This section reports calculated surface energy, minimum direct gap and mean nearest-neighbour distance for 13 films that contain magnesium. All values come from PBEsol calculations carried out in Quantum ESPRESSO.

```
crystal           crystal structure    film  surface energy (J/m²)  minimum direct gap (eV)  mean nearest-neighbour distance (Å)
CaMgSi(001)                    Pnma   8.2 Å                  0.935                    0.208                                2.751
MgPbSeS(11-20)                  R3m   6.0 Å                  0.618                    0.886                                2.580
Mg3P2(111)                    Pn-3m  13.8 Å                  0.447                    1.240                                2.545
MgS(110)                  rock salt   7.3 Å                  0.966                    1.806                                2.453
MgSnO3(0001)                    R-3  18.8 Å                  0.974                    2.943                                2.020
MgTiBi2O6(11-20)                R-3  11.3 Å                  0.941                    2.212                                2.012
NaMgF3(100)                    Pnma   5.5 Å                  0.631                    5.868                                1.989
MgZnCdO3(100)                  Imm2   5.0 Å                  1.103                    1.146                                1.953
MgZn3O4(100)                   Imm2   5.2 Å                  1.202                    1.359                                1.934
MgTiO3(0001)                    R-3  18.5 Å                  1.103                    3.590                                1.894
MgSiN2(100)                  Pna2_1  13.2 Å                  2.022                    2.384                                1.791
MgSiO3(100)                    C2/m   5.2 Å                  1.071                    3.003                                1.768
MgC2(001)                    I4/mmm   8.4 Å                  1.081                    2.510                                1.574
```

There is a general tendency for the surface energy to be lower where the mean nearest-neighbour distance is larger, although the pattern is not strict. One departure from the trend involves MgS(110) and NaMgF3(100). The mean nearest-neighbour distance is 2.453 Å for MgS(110) and 1.989 Å for NaMgF3(100), whereas the surface energy is 0.966 J/m² and 0.631 J/m² respectively, so the surface energy of MgS(110) is higher despite its larger mean nearest-neighbour distance.

Of the crystals listed, CaMgSi(001) has the largest mean nearest-neighbour distance, at 2.751 Å, and MgC2(001) the smallest mean nearest-neighbour distance, at 1.574 Å. Comparing MgSiN2(100) with MgSiO3(100) shows that similar mean nearest-neighbour distances (1.791 Å, 1.768 Å) can coexist with quite different surface energies (2.022 J/m², 1.071 J/m²).